**Density of states near the Fermi level and net spin moment per atom of films that contain iron**

In this section we look at 17 films that contain iron, whose density of states near the Fermi level and net spin moment per atom were calculated with r2SCAN in the unnamed plane-wave code and are given in the table below.

```
crystal            crystal structure                     film  DOS within 0.2 eV of the Fermi level (states/eV per atom)  net moment per atom (μB)
Ta9Fe2(111)                        –  10 Å, Fe at the surface                                                       1.28                       0.4
FeRu4(10-10)                       –  12 Å, Fe at the surface                                                       0.93                       0.6
Fe3Pt(311)                Cu3Au type                    4.4 Å                                                       0.73                       2.4
TaFe2MoSi4(001)                    –   9 Å, Ta at the surface                                                       0.57                       0.6
Fe6Co5Ni(010)                   Cmmm                    5.9 Å                                                       0.66                       2.3
ZrFe6Ge4(0001)                  R-3m                   13.1 Å                                                       0.44                       1.5
Al5Fe3(110)                   P4/mmm                    4.1 Å                                                       0.46                       0.8
FeNi(001)                       Pmma                   17.2 Å                                                       0.57                       1.8
AlFe4Si2(001)                      –  10 Å, Si at the surface                                                       0.50                       1.4
Sr2Fe2Se2OF2(100)             I4/mmm                    8.0 Å                                                       0.14                       0.9
Fe3Co5Mo2(110)                     –  10 Å, Mo at the surface                                                       0.62                       1.8
FeSn(10-11)                        –   8 Å, Sn at the surface                                                       0.45                       1.3
Fe2Ag3(001)                        –  10 Å, Fe at the surface                                                       0.83                       1.3
FeCo(110)                  CsCl type                   12.1 Å                                                       0.36                       2.4
AlGa2Fe4(001)                      –  10 Å, Ga at the surface                                                       0.34                       1.3
FeRu2Pb(110)                 Heusler                   11.0 Å                                                       0.67                       1.2
Al3Fe4(101)                   I4/mmm                    8.7 Å                                                       0.54                       1.5
```

The density of states near the Fermi level is highest for Ta9Fe2(111), where it reaches 1.28 states/eV per atom, and lowest for Sr2Fe2Se2OF2(100), where it comes to 0.14 states/eV per atom. Setting the density of states near the Fermi level beside the net spin moment per atom, we see no recognizable trend in the values of this table. With 0.66 states/eV per atom and 0.67 states/eV per atom, Fe6Co5Ni(010) and FeRu2Pb(110) hardly differ in density of states near the Fermi level, and yet the net spin moment per atom of Fe6Co5Ni(010), 2.3 μB, is clearly distinct from that of FeRu2Pb(110), 1.2 μB.